# Overview of the calculated band gaps of crystals that contain aluminium

The table collects the calculated band gaps of 9 crystals that contain aluminium, obtained with G0W0@PBE as implemented in ABINIT 10.8.3. The crystal structures had previously been relaxed with PBE. It should be kept in mind that the mean atomic mass follows from the formula and is not a calculated result.

| crystal | structure | band gap (eV) | mean atomic mass (u) |
|---|---|---|---|
| Al2GaSb3 | P3m1 | 0.8 | 81.49 |
| Al2BSb2As | P3m1 | 0.6 | 63.87 |
| Al2GaAs3 | P3m1 | 1.5 | 58.08 |
| AlInP2 | P-4m2 | 2.3 | 50.94 |
| Al2AsP | P3m1 | 2.4 | 39.96 |
| Al2GaP3 | P3m1 | 2.2 | 36.10 |
| Al2GaN3 | P3m1 | 4.0 | 27.62 |
| Sc2AlN3 | P-3m1 | 1.3 | 26.49 |
| AlNO4 | I-4 | 8.4 | 17.50 |

The largest band gap in the table is found for AlNO4 (8.4 eV), and the smallest band gap for Al2BSb2As (0.6 eV). Crystals with a larger band gap tend to have a lower mean atomic mass. The tendency does not hold for AlInP2 and Sc2AlN3. With a band gap of 2.3 eV, AlInP2 exceeds Sc2AlN3 (1.3 eV), but its mean atomic mass, 50.94 u, is higher than that of Sc2AlN3, 26.49 u. Along the series Al2GaN3 4.0 eV, Al2GaP3 2.2 eV, Al2GaAs3 1.5 eV, Al2GaSb3 0.8 eV, in which one element is replaced by the next member of its group, the band gap falls at each step.